**Calculated surface energy and electron affinity of films with (100) faces that contain phosphorus**

The surface energy and electron affinity of 15 films with (100) faces that contain phosphorus are shown below. They were computed with GPAW 26.7.0 at the PBEsol level.

```json
[
  {"crystal": "In2PBr(100)", "crystal structure": "Pmn2_1", "film": "6.2 Å", "surface energy (J/m²)": 0.41, "electron affinity (eV)": 4.37},
  {"crystal": "Li3PS4(100)", "crystal structure": "I-42m", "film": "8.3 Å", "surface energy (J/m²)": 0.52, "electron affinity (eV)": 3.72},
  {"crystal": "In3SbAsP(100)", "crystal structure": "Imm2", "film": "10.9 Å", "surface energy (J/m²)": 0.53, "electron affinity (eV)": 4.18},
  {"crystal": "Al3Sb2P(100)", "crystal structure": "Cmc2_1", "film": "12.5 Å", "surface energy (J/m²)": 0.62, "electron affinity (eV)": 4.00},
  {"crystal": "BaCdPF(100)", "crystal structure": "P4/nmm", "film": "8.6 Å", "surface energy (J/m²)": 0.70, "electron affinity (eV)": 2.55},
  {"crystal": "In5P3N2(100)", "crystal structure": "Imm2", "film": "7.8 Å", "surface energy (J/m²)": 0.71, "electron affinity (eV)": 4.39},
  {"crystal": "Al2AsP(100)", "crystal structure": "Pmn2_1", "film": "3.9 Å", "surface energy (J/m²)": 0.73, "electron affinity (eV)": 3.84},
  {"crystal": "AlIn2P3(100)", "crystal structure": "Imm2", "film": "8.1 Å", "surface energy (J/m²)": 0.77, "electron affinity (eV)": 4.10},
  {"crystal": "Al5AsP4(100)", "crystal structure": "Imm2", "film": "3.9 Å", "surface energy (J/m²)": 0.78, "electron affinity (eV)": 3.83},
  {"crystal": "Ga3As2P(100)", "crystal structure": "I-4m2", "film": "5.9 Å", "surface energy (J/m²)": 0.82, "electron affinity (eV)": 4.89},
  {"crystal": "AlIn4As3P2(100)", "crystal structure": "C2", "film": "9.4 Å", "surface energy (J/m²)": 0.84, "electron affinity (eV)": 3.55},
  {"crystal": "Al3As2P(100)", "crystal structure": "I-4m2", "film": "9.9 Å", "surface energy (J/m²)": 0.87, "electron affinity (eV)": 4.71},
  {"crystal": "Ca4P2O(100)", "crystal structure": "I4/mmm", "film": "8.9 Å", "surface energy (J/m²)": 0.87, "electron affinity (eV)": 2.08},
  {"crystal": "Hf4P4C(100)", "crystal structure": "I4/mmm", "film": "9.1 Å", "surface energy (J/m²)": 0.90, "electron affinity (eV)": 4.37},
  {"crystal": "NbPO5(100)", "crystal structure": "P4/nmm", "film": "16.1 Å", "surface energy (J/m²)": 1.23, "electron affinity (eV)": 5.27}
]
```

No clear link between the electron affinity and the surface energy appears in these data.